Outward shift of the neighbours and maximum gap near the Fermi level of point defects in crystals that contain indium: calculated values

Calculations with PBEsol in VASP provided the outward shift of the neighbours and maximum gap near the Fermi level of the 20 point defects in crystals that contain indium collected in the following table.

| crystal | crystal structure | defect | mean outward shift of neighbours (Å) | max. gap near the Fermi level (eV) |
|---|---|---|---|---|
| InAlSb2 | I-42d | In-on-Sb antisite, cell of 32 atoms | 0.02 | 0.2 |
| AlGaInP3 | P3m1 | Ga-on-P antisite (next to 1 Al and 3 Ga), cell of 24 atoms | 0.09 | 0.3 |
| In4AsP3 | I-42m | P vacancy (site 2 of 2), cell of 31 atoms | −0.23 | 0.4 |
| GaInAs2 | R3m | As-on-Ga antisite, cell of 28 atoms | 0.11 | 0.4 |
| Al2In3As4P | R3m | P-on-As antisite (next to 1 Al and 3 In), cell of 30 atoms | −0.06 | 0.5 |
| InAgS2 | I-42d | Ag vacancy, cell of 31 atoms | −0.15 | 0.5 |
| AlGaIn2O6 | P-6m2 | O vacancy (next to 1 Ga and 3 In), cell of 29 atoms | −0.03 | 0.6 |
| AlGa2In3N6 | P3m1 | N vacancy (site 4 of 6), cell of 35 atoms | 0.06 | 0.6 |
| Al2InSb3 | I-4m2 | In vacancy, cell of 29 atoms | −0.47 | 0.6 |
| VInC2 | R3m | V vacancy, cell of 27 atoms | 0.97 | 0.6 |
| GaIn2P3 | P3m1 | Ga vacancy, cell of 23 atoms | −0.17 | 0.7 |
| Al5InSb6 | Pm | Al vacancy (site 5 of 5), cell of 23 atoms | −0.24 | 0.7 |
| ScInN2 | Pmm2 | Sc-on-In antisite (site 1 of 3), cell of 24 atoms | −0.06 | 1.2 |
| AlInP2 | P-4m2 | In-on-Al antisite, cell of 32 atoms | 0.13 | 1.5 |
| Sc2AlInN4 | P3m1 | Sc-on-Al antisite, cell of 32 atoms | 0.11 | 1.8 |
| Al2GaInN4 | Pm | Al-on-In antisite, cell of 32 atoms | −0.20 | 2.1 |
| MgAlInO4 | Imma | Mg vacancy, cell of 27 atoms | 0.15 | 2.3 |
| YInO3 | R32 | In vacancy, cell of 29 atoms | 0.33 | 2.3 |
| AlInO3 | R32 | Al-on-In antisite, cell of 40 atoms | −0.17 | 2.5 |
| Al3InO6 | R3 | Al-on-In antisite, cell of 40 atoms | −0.16 | 3.9 |

The maximum gap near the Fermi level ranges from 0.2 eV for the In-on-Sb antisite in InAlSb2 to 3.9 eV for the Al-on-In antisite in Al3InO6. Within this table, the outward shift of the neighbours and the maximum gap near the Fermi level show no clear relation to each other. The 5 crystals that contain oxygen have a mean maximum gap near the Fermi level of 2.3 eV, while the remaining crystals have a mean of 0.8 eV.